The following 12 crystals of space group R-3m that contain oxygen were calculated with WC in SIESTA 5.4.2. The table gives their effective hole mass and volume per atom.

| crystal | hole mass (mₑ) | volume per atom (Å³) |
|---|---|---|
| AlGa3Ag4O8 | 0.721 | 11.885 |
| Al3GaAg4O8 | 0.808 | 11.379 |
| NaCu3O2 | 0.823 | 14.234 |
| LiBiO2 | 1.124 | 13.511 |
| Ba2CaB2O6 | 1.436 | 13.517 |
| RbBiO2 | 1.621 | 18.458 |
| Zn2Al3InO8 | 1.792 | 10.394 |
| Sr2Pt3O8 | 1.997 | 14.254 |
| KBiO2 | 2.246 | 17.379 |
| NaBiO2 | 2.422 | 15.271 |
| Ca2Pt3O8 | 2.787 | 13.173 |
| NaCoO2 | 4.384 | 9.378 |

No consistent trend links the effective hole mass to the volume per atom across these crystals. A mean effective hole mass of 1.107 mₑ is found for the 3 crystals that contain aluminium. The other crystals average 2.093 mₑ.